## Computed band gaps for crystals that contain silicon

Using the unnamed code at the HSEsol level, I obtained the band gaps of 10 crystals that contain silicon, as listed below. The geometries come from a prior relaxation with PBE. The mean atomic mass is not a result of my calculations. It follows directly from the formula.

```
crystal,structure,mean atomic mass (u),band gap (eV)
MgZnSiGeO6,R3,28.64,5.17
Zr2SiGeO8,Cmm2,34.26,4.07
Zr2HfSiO8,Cmm2,43.08,4.06
MgSiN2,P3m1,20.10,2.72
SiC,R3m,20.05,2.71
ZnCdSiO4,Pmma,38.55,2.55
SiGe,zinc blende,50.36,1.10
SiGe2,P-3m1,57.78,1.03
Sr3SiSe,P3m1,73.98,0.93
Ru2SiGe,P2_1,75.71,0.66
```

I find the largest band gap for MgZnSiGeO6 (5.17 eV) and the smallest for Ru2SiGe (0.66 eV). Crystals with a larger band gap mostly have a lower mean atomic mass. I note an exception in Zr2SiGeO8 and SiC: Zr2SiGeO8 has the larger band gap (4.07 eV, against 2.71 eV for SiC), while its mean atomic mass of 34.26 u is higher than the 20.05 u of SiC. Of the crystals in the table, 4 contain oxygen. Their mean band gap is 3.96 eV, against 1.53 eV for the remaining ones.